# Density of states near the Fermi level and Fermi velocity of crystals of the NiAs type

For 10 crystals of the NiAs type we calculated the density of states near the Fermi level and Fermi velocity with LDA in GPAW 26.7.0, and the table collects those values. One thing to keep in mind: the structures were relaxed beforehand with a different method, PBEsol. The mean atomic mass isn't something we calculated. It follows directly from the formula.

```json
[
  {"crystal": "AuSn", "mean atomic mass (u)": 157.8, "DOS within 0.2 eV of the Fermi level (states/eV per atom)": 0.3, "mean Fermi velocity (×10⁵ m/s)": 11.7},
  {"crystal": "InSe", "mean atomic mass (u)": 96.9, "DOS within 0.2 eV of the Fermi level (states/eV per atom)": 0.3, "mean Fermi velocity (×10⁵ m/s)": 7.9},
  {"crystal": "MoN", "mean atomic mass (u)": 55.0, "DOS within 0.2 eV of the Fermi level (states/eV per atom)": 0.5, "mean Fermi velocity (×10⁵ m/s)": 6.9},
  {"crystal": "PdTe", "mean atomic mass (u)": 117.0, "DOS within 0.2 eV of the Fermi level (states/eV per atom)": 0.5, "mean Fermi velocity (×10⁵ m/s)": 6.0},
  {"crystal": "MoAs", "mean atomic mass (u)": 85.4, "DOS within 0.2 eV of the Fermi level (states/eV per atom)": 0.5, "mean Fermi velocity (×10⁵ m/s)": 5.2},
  {"crystal": "CrTe", "mean atomic mass (u)": 89.8, "DOS within 0.2 eV of the Fermi level (states/eV per atom)": 0.8, "mean Fermi velocity (×10⁵ m/s)": 3.4},
  {"crystal": "ScTe", "mean atomic mass (u)": 86.3, "DOS within 0.2 eV of the Fermi level (states/eV per atom)": 0.8, "mean Fermi velocity (×10⁵ m/s)": 3.1},
  {"crystal": "CrS", "mean atomic mass (u)": 42.0, "DOS within 0.2 eV of the Fermi level (states/eV per atom)": 0.9, "mean Fermi velocity (×10⁵ m/s)": 2.9},
  {"crystal": "MnS", "mean atomic mass (u)": 43.5, "DOS within 0.2 eV of the Fermi level (states/eV per atom)": 0.4, "mean Fermi velocity (×10⁵ m/s)": 2.5},
  {"crystal": "CrGe", "mean atomic mass (u)": 62.3, "DOS within 0.2 eV of the Fermi level (states/eV per atom)": 1.1, "mean Fermi velocity (×10⁵ m/s)": 1.8}
]
```

Among these crystals, AuSn has the highest Fermi velocity, 11.7 ×10⁵ m/s, while CrGe has the lowest, 1.8 ×10⁵ m/s. A crystal with a higher density of states near the Fermi level here usually has a lower Fermi velocity, though it isn't a strict rule.

Not every crystal fits, though. CrTe has a density of states near the Fermi level of 0.8 states/eV per atom against 0.4 states/eV per atom for MnS, but its Fermi velocity, at 3.4 ×10⁵ m/s, is higher than the 2.5 ×10⁵ m/s of MnS. The 3 crystals that contain chromium have a mean Fermi velocity of 2.7 ×10⁵ m/s, and the rest have one of 6.2 ×10⁵ m/s.